For 13 crystals that contain thallium, the table gives the formation energy, mean nearest-neighbour distance and maximum zone-centre phonon frequency without LO shift as calculated with PET-MAD-S 1.6 in UPET 0.3.1.

<table>
<tr><th>crystal</th><th>structure</th><th>formation energy (eV/atom)</th><th>mean nearest-neighbour distance (Å)</th><th>max. phonon at Γ, no LO shift (cm⁻¹)</th></tr>
<tr><td>Ga5Tl3C6</td><td>Pm</td><td>0.963</td><td>2.064</td><td>655.11</td></tr>
<tr><td>TlAgGeF6</td><td>F-43m</td><td>-2.254</td><td>2.009</td><td>606.60</td></tr>
<tr><td>NaTlGeF6</td><td>F-43m</td><td>-2.696</td><td>1.991</td><td>601.59</td></tr>
<tr><td>Lu3TlC</td><td>Pm-3m</td><td>-0.654</td><td>2.569</td><td>425.87</td></tr>
<tr><td>AlGaTlP3</td><td>Imm2</td><td>-0.342</td><td>2.415</td><td>423.56</td></tr>
<tr><td>Ga4Tl4TeSe6S</td><td>Amm2</td><td>-0.669</td><td>2.621</td><td>323.50</td></tr>
<tr><td>Cs2GaTlBr3F3</td><td>R3m</td><td>-1.814</td><td>2.635</td><td>271.69</td></tr>
<tr><td>AlTlAs2</td><td>P4/mmm</td><td>0.055</td><td>2.778</td><td>248.88</td></tr>
<tr><td>ScTlGe</td><td>half-Heusler</td><td>0.233</td><td>2.918</td><td>156.79</td></tr>
<tr><td>MgTl</td><td>CsCl type</td><td>-0.048</td><td>3.146</td><td>147.18</td></tr>
<tr><td>TlAuTe2</td><td>I-4m2</td><td>-0.033</td><td>2.908</td><td>130.41</td></tr>
<tr><td>Tl6I3N</td><td>Fm-3m</td><td>-0.100</td><td>2.956</td><td>119.57</td></tr>
<tr><td>CaTlBi</td><td>half-Heusler</td><td>-0.315</td><td>3.240</td><td>103.76</td></tr>
</table>

A larger mean nearest-neighbour distance mostly goes with a lower maximum zone-centre phonon frequency without LO shift. An exception is Ga5Tl3C6: its mean nearest-neighbour distance is larger than that of NaTlGeF6 (2.064 Å against 1.991 Å), yet its maximum zone-centre phonon frequency without LO shift is higher (655.11 cm⁻¹ against 601.59 cm⁻¹). Of the crystals listed, CaTlBi has the largest mean nearest-neighbour distance, at 3.240 Å, and NaTlGeF6 the smallest mean nearest-neighbour distance, at 1.991 Å.